Computed band gap, electron affinity and ionisation energy for a set of films that contain oxygen

The table below lists the band gap, electron affinity and ionisation energy of 8 films that contain oxygen, all calculated with HISS in the unnamed plane-wave code. Structural relaxation had been carried out with r2SCAN before the properties were calculated.

```json
[
  {"crystal": "Mg4NiO5(100)", "crystal structure": "C2/m", "film": "17.1 Å", "band gap (eV)": 0.992, "electron affinity (eV)": 3.466, "ionisation energy (eV)": 4.5},
  {"crystal": "BaSrCa2Sb2O(100)", "crystal structure": "I4mm", "film": "4.8 Å", "band gap (eV)": 1.185, "electron affinity (eV)": 1.492, "ionisation energy (eV)": 2.7},
  {"crystal": "Ba3IrO6(010)", "crystal structure": "C2/m", "film": "12.0 Å", "band gap (eV)": 2.450, "electron affinity (eV)": 3.120, "ionisation energy (eV)": 5.6},
  {"crystal": "Cu2O(311)", "crystal structure": "Pn-3m", "film": "5.1 Å", "band gap (eV)": 2.526, "electron affinity (eV)": 4.008, "ionisation energy (eV)": 6.5},
  {"crystal": "Sr2FeO3(010)", "crystal structure": "Immm", "film": "7.6 Å", "band gap (eV)": 2.743, "electron affinity (eV)": 1.184, "ionisation energy (eV)": 3.9},
  {"crystal": "V2O5(100)", "crystal structure": "Pmmn", "film": "7.1 Å", "band gap (eV)": 4.178, "electron affinity (eV)": 5.334, "ionisation energy (eV)": 9.5},
  {"crystal": "BiVO4(101)", "crystal structure": "I4_1/a", "film": "4.7 Å", "band gap (eV)": 5.114, "electron affinity (eV)": 2.930, "ionisation energy (eV)": 8.0},
  {"crystal": "SiO2(101)", "crystal structure": "P4_12_12", "film": "8.2 Å", "band gap (eV)": 8.378, "electron affinity (eV)": 2.297, "ionisation energy (eV)": 10.7}
]
```

At 8.378 eV, the band gap of SiO2(101) is largest among these crystals, and at 0.992 eV, that of Mg4NiO5(100) is smallest. The ionisation energy and the band gap broadly rise together. Where the ionisation energy is higher, the band gap is usually larger too. A counterexample is provided by Ba3IrO6(010), whose ionisation energy of 5.6 eV is higher than the 3.9 eV of Sr2FeO3(010), while its band gap of 2.450 eV is smaller than that of Sr2FeO3(010), which is 2.743 eV.